**Computed surface energy and net spin moment per atom for films that contain iron**

Here we look at 19 films that contain iron. For each one, PBEsol calculations in FLEUR MaX-R8.1 gave the surface energy and net spin moment per atom shown in the table.

| crystal | crystal structure | film | surface energy (J/m²) | net moment per atom (μB) |
|---|---|---|---|---|
| Fe3Sn(0001) | P6_3/mmc | 8.5 Å | 1.7 | 1.70 |
| Fe3Ge(111) | Cu3Au type | 4.1 Å | 1.9 | 1.71 |
| FeNiPt2(110) | Pmmm | 6.5 Å | 2.0 | 1.13 |
| FeNi2Pt(110) | Pmmm | 6.3 Å | 2.1 | 1.19 |
| Fe3Pd(111) | Cu3Au type | 6.4 Å | 2.2 | 2.19 |
| Fe2NiPt(110) | Pmmm | 6.3 Å | 2.2 | 1.69 |
| Fe3Pt(111) | Cu3Au type | 8.5 Å | 2.3 | 2.13 |
| Fe2PdPt(100) | I4/mmm | 5.7 Å | 2.3 | 1.73 |
| FeCoNi2(110) | Pmmm | 6.0 Å | 2.4 | 1.44 |
| FeNi3(111) | Cu3Au type | 8.1 Å | 2.4 | 1.19 |
| FeCoSi2(100) | P2_1 | 4.4 Å | 2.5 | 0.50 |
| FeNi(101) | P4/mmm | 12.1 Å | 2.5 | 1.62 |
| FePt(110) | P4/mmm | 7.6 Å | 2.6 | 1.69 |
| Fe2Ni5(100) | C2/m | 10.0 Å | 2.7 | 1.25 |
| FeCo(110) | CsCl type | 5.9 Å | 2.7 | 2.22 |
| Fe3Co(110) | P4/mmm | 7.9 Å | 2.8 | 2.36 |
| Fe2Co(100) | Fmmm | 7.0 Å | 3.0 | 2.38 |
| FeRu(001) | Fd-3m | 7.3 Å | 3.0 | 0.97 |
| FeB(001) | Cmcm | 8.9 Å | 3.5 | 0.66 |

Among these crystals, FeCoSi2(100) has the smallest net spin moment per atom (0.50 μB) and Fe2Co(100) the largest (2.38 μB). Sorting by net spin moment per atom does not sort the crystals by surface energy in any clear way, so the two seem unrelated in this table. Fe3Sn(0001) and FePt(110) have nearly the same net spin moment per atom (1.70 μB and 1.69 μB), but their surface energy differs clearly: 1.7 J/m² against 2.6 J/m².